This table contains calculated values of outward shift of the neighbours, maximum shift of a host atom and gap between filled and empty levels for 8 point defects in crystals that contain tellurium. All calculations were done in VASP using rev-vdW-DF2.

| crystal | crystal structure | defect | mean outward shift of neighbours (Å) | max. shift of a host atom (Å) | gap between filled and empty levels (eV) |
|---|---|---|---|---|---|
| W2Te2SeS | P3m1 | Se-on-S antisite, cell of 24 atoms | 0.03 | 0.034 | 0.477 |
| W3MoTe3Se5 | P3m1 | Se-on-Te antisite (site 2 of 3), cell of 36 atoms | −0.05 | 0.054 | 0.334 |
| GeBi3SbTe7 | P3m1 | Sb-on-Bi antisite (site 3 of 3), cell of 36 atoms | −0.05 | 0.068 | 0.296 |
| GeBi2Sb2Te7 | P3m1 | Sb-on-Bi antisite (site 1 of 2), cell of 36 atoms | −0.05 | 0.068 | 0.224 |
| MoTe2 | P6_3/mmc | Te vacancy, cell of 23 atoms | −0.08 | 0.104 | 0.133 |
| WMoTe4 | P-6m2 | Te-on-W antisite, cell of 24 atoms | 0.29 | 0.668 | 0.000 |
| WMoTe3S | P3m1 | Mo-on-S antisite, cell of 24 atoms | −0.16 | 0.183 | 0.000 |
| SnBi4Te7 | P-3m1 | Te-on-Bi antisite (site 2 of 2), cell of 36 atoms | −0.03 | 0.066 | 0.000 |

For most crystals in the table, a larger maximum shift of a host atom corresponds to a smaller gap between filled and empty levels. One exception is the Te vacancy in MoTe2. Its maximum shift of a host atom is larger than that of the Te-on-Bi antisite in SnBi4Te7 (0.104 Å against 0.066 Å), but its gap between filled and empty levels, 0.133 eV, is larger than that of the Te-on-Bi antisite in SnBi4Te7, 0.000 eV.